Calculated net spin moment per atom and mean nearest-neighbour distance are given for 10 films with (100) faces. The calculations were done with PBE in VASP 6.6.1.

\begin{tabular}{lrrrr}
\hline
crystal & crystal structure & film & net moment per atom (μB) & mean nearest-neighbour distance (Å) \\
\hline
Al2CoNi(100) & I4/mmm & 6.1 Å & 0.0 & 2.4522 \\
NbVO4(100) & Imm2 & 8.0 Å & 0.3 & 1.8538 \\
CrTeC(100) & Pmn2\_1 & 6.8 Å & 0.7 & 1.9929 \\
YFe2B2(100) & I4/mmm & 3.6 Å & 0.7 & 2.0181 \\
AlCo(100) & Pmmn & 8.0 Å & 0.3 & 2.4291 \\
Fe2SiGe(100) & P2\_1 & 4.6 Å & 0.9 & 2.3368 \\
KMnP(100) & P4/nmm & 5.7 Å & 0.8 & 2.5838 \\
Fe3Ni2Pt(100) & Cmmm & 3.7 Å & 1.8 & 2.4445 \\
TiNbO4(100) & I-4m2 & 7.9 Å & 0.0 & 1.8919 \\
Ti3CuSi2(100) & – & 10 Å, Cu at the surface & 0.1 & 2.4444 \\
\hline
\end{tabular}

Between mean nearest-neighbour distance and net spin moment per atom, no clear connection appears in this table. Averaged over the 3 crystals that contain iron, the net spin moment per atom is 1.1 μB. Averaged over the others, it is 0.3 μB.